Calculated density of states near the Fermi level, density and lattice parameter a of crystals of space group P6_3/mmc that contain carbon

Below are the density of states near the Fermi level, density and lattice parameter a of 8 crystals of space group P6_3/mmc that contain carbon. They were calculated, not measured. The method was LDA, and the program was VASP 6.6.1. The column of mean atomic mass was not calculated. It is derived from each formula.

| crystal | DOS within 0.2 eV of the Fermi level (states/eV per atom) | density (g/cm³) | mean atomic mass (u) | a (Å) |
|---|---|---|---|---|
| MoC | 0.351 | 8.9 | 53.98 | 2.8802 |
| Ti2AlC | 0.336 | 4.2 | 33.68 | 3.0196 |
| Ti2GaC | 0.332 | 5.7 | 44.37 | 3.0244 |
| TiNb2C | 1.079 | 7.0 | 61.42 | 3.0596 |
| Ti2InC | 0.311 | 6.5 | 55.64 | 3.0858 |
| Ti2SnC | 0.435 | 6.6 | 56.61 | 3.1208 |
| Ti2CS | 0.244 | 4.9 | 34.95 | 3.1449 |
| HfC | 0.093 | 11.1 | 95.25 | 3.7912 |

HfC has the highest density of the table, 11.1 g/cm³. Ti2AlC has the lowest, 4.2 g/cm³. The density and the mean atomic mass tend to rise together. This holds for most, though not necessarily all, entries.

MoC and Ti2SnC go against this tendency. MoC has the higher density, 8.9 g/cm³ against 6.6 g/cm³. Yet its mean atomic mass is lower, 53.98 u against 56.61 u. Ti2SnC is less dense than MoC, although its atoms are heavier. The reason is the space per atom. Each atom of Ti2SnC occupies 14.27 Å³. In MoC the value is 10.12 Å³.